Calculated effective hole mass and band gap of single layers that contain selenium

Using VASP 6.6.1, the effective hole mass and band gap were calculated at the r2SCAN level for 9 single layers that contain selenium, and the values are summarised in the following table. The structures were not relaxed in this step but had already been optimised with r2SCAN+D3(BJ).

| crystal | hole mass (mₑ) | band gap (eV) |
|---|---|---|
| GaInTeSe | 3.00 | 2.105 |
| Mo2TeSe2S | 0.63 | 1.454 |
| InSe | 0.63 | 2.066 |
| MoSe2 | 0.60 | 1.572 |
| Sn2SeS3 | 0.47 | 1.450 |
| Hf3SeS5 | 0.26 | 1.522 |
| ZrHf2Se2S4 | 0.24 | 1.241 |
| ZrSeS | 0.23 | 1.081 |
| ZrHfSe2S2 | 0.23 | 1.067 |

A larger band gap is, on the whole, accompanied by a larger effective hole mass. The comparison of MoSe2 with Mo2TeSe2S runs counter to this trend. Although MoSe2 has the larger band gap of the two (1.572 eV against 1.454 eV), its effective hole mass is smaller (0.60 mₑ against 0.63 mₑ). The mean effective hole mass is 0.34 mₑ for the 6 crystals that contain sulfur and 1.41 mₑ for those that do not. A similar band gap does not imply a similar effective hole mass: GaInTeSe and InSe, at 2.105 eV and 2.066 eV, have effective hole masses of 3.00 mₑ and 0.63 mₑ respectively.